The table lists band gaps for 18 crystals that contain carbon, calculated with MGGAC in VASP 6.6.1. Before the calculations, each structure was relaxed with r2SCAN. The mean atomic mass is derived from the formula rather than computed.

| crystal | structure | band gap (eV) | mean atomic mass (u) |
|---|---|---|---|
| MgC2 | P4_2/mnm | 3.251 | 16.1 |
| SiC | P6_3mc | 2.772 | 20.0 |
| CaMg3C8 | Immm | 2.705 | 17.4 |
| CaMgC4 | Cmmm | 2.593 | 18.7 |
| CaC2 | P4_2/mnm | 2.554 | 21.4 |
| Si3GeC4 | P3m1 | 2.539 | 25.6 |
| Ca3MgC8 | Immm | 2.537 | 20.1 |
| CuCSN | P6_3mc | 2.350 | 30.4 |
| SiC | zinc blende | 2.111 | 20.0 |
| MgCN2 | R-3m | 0.912 | 16.1 |
| Si7C | P-4m2 | 0.257 | 26.1 |
| SiP2C | Pmn2_1 | 0.257 | 25.5 |
| SiP2C | P2_1 | 0.000 | 25.5 |
| Ti2GaC | P6_3/mmc | 0.000 | 44.4 |
| Ge3Sn2C | P3m1 | 0.000 | 77.9 |
| TaC | rock salt | 0.000 | 96.5 |
| TaC | WC type | 0.000 | 96.5 |
| TiWSiC | R3m | 0.000 | 68.0 |

Crystals with a larger band gap mostly have a lower mean atomic mass. One exception is CaC2 compared with MgCN2: its band gap is larger (2.554 eV against 0.912 eV), but its mean atomic mass is higher (21.4 u against 16.1 u). The 4 crystals that contain calcium have a mean band gap of 2.597 eV, the others one of 1.032 eV.